### Calculated band gap, electron affinity and ionisation energy: films that contain calcium

8 films that contain calcium, band gap, electron affinity and ionisation energy. All values calculated with r2SCAN in the unnamed code. Before these calculations, all structures had been relaxed with PBE.

\begin{tabular}{lrrrrr}
\hline
crystal & crystal structure & film & band gap (eV) & electron affinity (eV) & ionisation energy (eV) \\
\hline
SrCaTi2O6(100) & I-42m & 10.9 Å & 2.97 & 3.52 & 6.50 \\
CaTiTeO2(11-20) & P3m1 & 7.3 Å & 1.03 & 3.28 & 4.31 \\
CaZn2Sb2(10-11) & P-3m1 & 10.4 Å & 0.74 & 3.50 & 4.24 \\
Ca2Zn3CdSb4(10-11) & – & 14 Å, Cd at the surface & 0.67 & 3.42 & 4.10 \\
Ca2Zn3SnSb4(10-11) & – & 14 Å, Sn at the surface & 0.66 & 3.24 & 3.90 \\
Ca2MgZn3Sb4(10-11) & – & 14 Å, Mg at the surface & 0.78 & 2.84 & 3.62 \\
BaCaGa4P4(11-20) & P-3m1 & 3.9 Å & 0.88 & 2.55 & 3.43 \\
CaLiAs(10-10) & P-62m & 6.2 Å & 0.85 & 2.33 & 3.18 \\
\hline
\end{tabular}

The electron affinity of SrCaTi2O6(100), 3.52 eV, is the largest in the table. That of CaLiAs(10-10), 2.33 eV, is the smallest. Crystals with a higher ionisation energy mostly have a larger electron affinity as well. One exception: CaTiTeO2(11-20), with ionisation energy 4.31 eV, has an electron affinity of 3.28 eV, while CaZn2Sb2(10-11), with ionisation energy 4.24 eV, has 3.50 eV. So CaTiTeO2(11-20) has the higher ionisation energy but its electron affinity is smaller.